This section reports outward shift of the neighbours and maximum gap near the Fermi level of 10 oxygen vacancies in crystals that contain oxygen, computed with PBEsol in VASP.

| crystal | crystal structure | defect | mean outward shift of neighbours (Å) | max. gap near the Fermi level (eV) |
|---|---|---|---|---|
| Si2SnO6 | C2 | O vacancy (site 2 of 3), cell of 35 atoms | −0.249 | 2.9 |
| TaNbO5 | Amm2 | O vacancy (next to 2 Ta), +1% biaxial strain in the (001) plane, cell of 27 atoms | 0.119 | 2.0 |
| V2NiTe2O10 | P-1 | O vacancy (next to 1 Te and 2 V), cell of 29 atoms | −0.089 | 0.6 |
| SiO2 | rutile | O vacancy, cell of 23 atoms | −0.051 | 3.6 |
| La5YO9 | R3 | O vacancy (site 5 of 5), cell of 29 atoms | 0.064 | 3.1 |
| MgGeO3 | R32 | O vacancy (next to 2 Ge and 2 Mg), cell of 39 atoms | −0.004 | 1.6 |
| CsAlMo2O8 | P-3m1 | O vacancy (4-fold site), cell of 35 atoms | 0.261 | 2.6 |
| GeO2 | P4_2/mnm | O vacancy, −2% biaxial strain in the (001) plane, cell of 23 atoms | −0.170 | 2.2 |
| Ba2SrHf3O9 | Cmmm | O vacancy (site 3 of 4), cell of 29 atoms | −0.022 | 2.6 |
| Ba2ZnWO6 | Fm-3m | O vacancy, cell of 39 atoms | −0.372 | 1.5 |

In these data the maximum gap near the Fermi level is not a useful indicator of the outward shift of the neighbours. The O vacancy in SiO2 has the largest maximum gap near the Fermi level in this set (3.6 eV). The smallest value is that of the O vacancy in V2NiTe2O10 (0.6 eV).